The values below are calculated, not measured. They give the minimum direct gaps of 12 crystals of space group Cmcm, from PBE0@PBE runs in GPAW. Before these calculations, all structures had been relaxed with PBEsol. Unlike the other columns, the mean atomic mass follows directly from the formula.

```
crystal  mean atomic mass (u)  minimum direct gap (eV)
Li4ZrO4                    20                      7.1
NaMgF3                     21                      9.9
MgCdHF3                    32                      7.0
MgSn2O5                    43                      4.4
KAgO2                      45                      3.9
CsLiO                      52                      3.7
BaZnSO                     63                      4.5
SrHfO3                     63                      6.5
CsAgO                      86                      3.4
AgAuS                     112                      1.9
CsAuO                     115                      3.2
CsAuSe                    136                      3.5
```

The minimum direct gap and the mean atomic mass tend to move in opposite ways. A larger minimum direct gap usually comes with a lower mean atomic mass. Compare SrHfO3 and KAgO2: minimum direct gap 6.5 eV and 3.9 eV, mean atomic mass 63 u and 45 u. Here the crystal with the larger minimum direct gap has the higher mean atomic mass, against the trend.

The minimum direct gap is largest for NaMgF3 (9.9 eV) and smallest for AgAuS (1.9 eV). Split the table in two. The 3 crystals that contain magnesium have a mean minimum direct gap of 7.1 eV. The remaining ones average 4.2 eV.